# Computed density and band gap in crystals that contain lithium

For 12 crystals that contain lithium, the density and band gap were calculated with HISS, using the unnamed plane-wave code. The values are collected below.

| crystal | structure | density (g/cm³) | band gap (eV) |
|---|---|---|---|
| LiPt8 | I4/mmm | 19.9 | 0.0 |
| LiAu8 | I4/mmm | 17.1 | 0.0 |
| Li3Co4Ni2Ge3 | Imm2 | 7.9 | 0.0 |
| LiCoNiGe | F-43m | 7.8 | 0.0 |
| Li3CoNi5Ge3 | Imm2 | 7.6 | 0.0 |
| LiNbO2 | P6_3/mmc | 5.8 | 2.7 |
| LiNbO3 | R3c | 4.7 | 5.9 |
| Li3AlGa2O6 | P-31m | 4.6 | 7.8 |
| LiLaO2 | P6_3/mmc | 4.2 | 5.2 |
| Li2Al2SeS3 | C2 | 2.5 | 4.7 |
| KLiMnCl6 | P312 | 2.2 | 2.8 |
| Li3N | ReO3 type | 1.0 | 2.2 |

- On the whole, the density falls as the band gap rises: where the band gap is larger, the density tends to be lower.
- Compare LiNbO3 and Li3N: the band gap is 5.9 eV for LiNbO3 and 2.2 eV for Li3N, while the density is 4.7 g/cm³ and 1.0 g/cm³. So here the larger band gap goes with the higher density.
- No crystal here has a density above that of LiPt8, which is 19.9 g/cm³, and none has one below that of Li3N, which is 1.0 g/cm³.